Below are 6 crystals that contain sulfur with their density and mean nearest-neighbour distance, as calculated in the unnamed plane-wave code with rVV10+SOC. Keep in mind that the mean atomic mass is worked out from the formula alone.

<table>
<tr><th>crystal</th><th>structure</th><th>density (g/cm³)</th><th>mean atomic mass (u)</th><th>mean nearest-neighbour distance (Å)</th></tr>
<tr><td>Pb4Se3S</td><td>Pm-3m</td><td>7.72</td><td>137.22</td><td>3.0905</td></tr>
<tr><td>Pb2SeS</td><td>P4/mmm</td><td>7.58</td><td>131.36</td><td>3.0646</td></tr>
<tr><td>Pb4SeS3</td><td>Pm-3m</td><td>7.43</td><td>125.49</td><td>3.0381</td></tr>
<tr><td>PbS</td><td>rock salt</td><td>7.28</td><td>119.63</td><td>3.0103</td></tr>
<tr><td>Ba2HfSe2S2</td><td>I4/mmm</td><td>5.48</td><td>96.46</td><td>2.7687</td></tr>
<tr><td>Mg3ZnHg2S6</td><td>P3m1</td><td>4.26</td><td>60.99</td><td>2.4615</td></tr>
</table>

The highest density in the table belongs to Pb4Se3S (7.72 g/cm³), the lowest density to Mg3ZnHg2S6 (4.26 g/cm³). Here the mean atomic mass and the density give the very same ranking of the crystals, with no exceptions.